Calculations with PBEsol in VASP 6.6.1 provide the effective electron mass and mean nearest-neighbour distance of the 8 crystals that contain tantalum shown in the table below. The column of mean atomic mass is obtained from the formula of each crystal rather than from the calculations.

| crystal | electron mass (mₑ) | mean nearest-neighbour distance (Å) | mean atomic mass (u) |
|---|---|---|---|
| TaInO4 (Cmmm) | 0.634 | 2.0059 | 59.96 |
| Ta2S5 (Pmmn) | 0.766 | 2.2559 | 74.60 |
| K2TaNbO6 (Pm) | 0.461 | 2.1063 | 44.80 |
| KTa2AgO6 (P4/mmm) | 0.392 | 2.1465 | 60.49 |
| Rb3TaNb2O9 (Cm) | 0.699 | 2.0868 | 51.14 |
| Y3Sc3Ta2O14 (C2) | 1.304 | 2.0379 | 44.89 |
| TaNb2VO10 (Pm) | 1.736 | 1.8269 | 41.26 |
| TaNbAl2O8 (Cm) | 1.429 | 1.8643 | 37.98 |

The effective electron mass ranges from 0.392 mₑ for KTa2AgO6 to 1.736 mₑ for TaNb2VO10. Crystals with a larger effective electron mass tend, on the whole, to have a smaller mean nearest-neighbour distance. One departure concerns Ta2S5 and TaInO4. With an effective electron mass of 0.766 mₑ, Ta2S5 exceeds TaInO4 (0.634 mₑ), while its mean nearest-neighbour distance, at 2.2559 Å, is larger than that of TaInO4, at 2.0059 Å.